# Table of band gap and effective hole mass for crystals that contain oxygen

The values in this table are calculated band gap and effective hole mass for 9 crystals that contain oxygen, obtained with vdW-DF-cx as implemented in SIESTA. All calculations use crystal structures relaxed previously with PBEsol. The mean atomic mass is taken from the formula rather than from the calculations.

\begin{tabular}{lrrrr}
\hline
crystal & structure & mean atomic mass (u) & band gap (eV) & hole mass (mₑ) \\
\hline
SiGeO4 & C2/m & 27 & 2.781 & 1.3 \\
CaBeO2 & I-42d & 20 & 4.905 & 1.3 \\
Ga2O3 & R-3c & 37 & 2.681 & 1.4 \\
HfSi2Ge2Sn3O16 & Pmm2 & 41 & 1.551 & 1.4 \\
ZrGeO4 & Cmmm & 38 & 1.254 & 1.7 \\
HfSi2SnO8 & Pm & 40 & 2.193 & 1.7 \\
Y2SiGeO7 & Cm & 36 & 4.536 & 3.0 \\
Ga2CoO4 & spinel & 37 & 0.617 & 3.1 \\
Al4GeO8 & C2/m & 24 & 3.753 & 4.8 \\
\hline
\end{tabular}

Of all entries, CaBeO2 has the largest band gap (4.905 eV) and Ga2CoO4 the smallest (0.617 eV). The band gap and the mean atomic mass tend to move in opposite directions: a larger band gap usually goes with a lower mean atomic mass. The tendency does not hold for HfSi2SnO8 and Ga2CoO4. Although the band gap of HfSi2SnO8, 2.193 eV, is larger than that of Ga2CoO4, 0.617 eV, its mean atomic mass of 40 u is higher than the 37 u of Ga2CoO4.